**Elastic constant C33, Debye temperature and minimum direct gap of crystals that contain lead**

18 crystals that contain lead listed. Their elastic constant C33, Debye temperature and minimum direct gap were calculated with PBE, run in CP2K.

\begin{tabular}{lrrr}
\hline
crystal & C33 (GPa) & elastic Debye temperature (K) & minimum direct gap (eV) \\
\hline
CsInPb2F6 (R3) & 20.77 & 148.7 & 3.639 \\
CsNaPb2F6 (R3) & 37.80 & 170.2 & 3.964 \\
SnPb6Te7 (R-3) & 58.90 & 183.3 & 0.654 \\
CdPb2Te2Se (P-3m1) & 63.31 & 166.5 & 0.701 \\
SnPb6Se7 (R-3) & 72.17 & 207.3 & 0.288 \\
Pb3Se2S (P-3m1) & 73.65 & 207.4 & 0.307 \\
Pb7Se3S4 (R-3m) & 76.73 & 215.5 & 0.456 \\
Pb3SeS2 (P-3m1) & 77.66 & 218.1 & 0.465 \\
PbBiSbO6 (P312) & 79.09 & 292.4 & 1.108 \\
BaPbF4 (R-3m) & 89.86 & 247.7 & 4.859 \\
SrPbF4 (R-3m) & 98.62 & 278.4 & 4.944 \\
SnPb4Te5 (I4/mmm) & 107.12 & 185.4 & 0.564 \\
SnPb3Te4 (P4/mmm) & 107.89 & 191.0 & 0.286 \\
PbSbPO6 (P312) & 126.85 & 396.9 & 2.407 \\
WPbO4 (I4\_1/amd) & 131.84 & 198.8 & 3.806 \\
Sn2PbC3 (P3m1) & 238.85 & 403.5 & 0.379 \\
SiPbC2 (I-42d) & 239.00 & 519.2 & 1.430 \\
Ge2PbC3 (P3m1) & 314.23 & 495.6 & 0.979 \\
\hline
\end{tabular}

SiPbC2 has the highest Debye temperature in the table, 519.2 K. CsInPb2F6 has the lowest, 148.7 K. Trend: higher Debye temperature, higher elastic constant C33. It holds for most rows, not all. Not all pairs follow. For PbBiSbO6, Debye temperature is 292.4 K and elastic constant C33 is 79.09 GPa. For WPbO4, Debye temperature is 198.8 K and elastic constant C33 is 131.84 GPa. So the higher Debye temperature comes with the lower elastic constant C33 here. 3 crystals contain carbon. Their mean Debye temperature is 472.8 K. The others average 220.5 K.